The table below lists the mean nearest-neighbour distance, bulk modulus and minimum optical phonon frequency I have calculated so far for 6 crystals of space group Pm-3 that contain oxygen, using MACE-MPA-0 in MACE 0.3.16.

```
crystal,mean nearest-neighbour distance (Å),bulk modulus (GPa),min. optical phonon at Γ (cm⁻¹)
BaMgPt6O8,2.1477,179.3,112
CaPt6PbO8,2.1394,185.2,81
SrMgPt6O8,2.1319,177.2,95
MgPt6PbO8,2.1308,184.0,74
CaMgPt6O8,2.1185,178.9,18
MgZnPt6O8,2.1143,193.9,40
```

BaMgPt6O8 comes out with the largest mean nearest-neighbour distance in the table, 2.1477 Å, while the smallest mean nearest-neighbour distance, 2.1143 Å, belongs to MgZnPt6O8. I see a general tendency for a higher minimum optical phonon frequency to go with a larger mean nearest-neighbour distance.

The trend does not hold for SrMgPt6O8 and CaPt6PbO8. Although the minimum optical phonon frequency of SrMgPt6O8 is higher (95 cm⁻¹ compared with 81 cm⁻¹), its mean nearest-neighbour distance of 2.1319 Å is smaller than the 2.1394 Å of CaPt6PbO8. Down the group, the mean nearest-neighbour distance goes up at every step: CaMgPt6O8 2.1185 Å, SrMgPt6O8 2.1319 Å, BaMgPt6O8 2.1477 Å.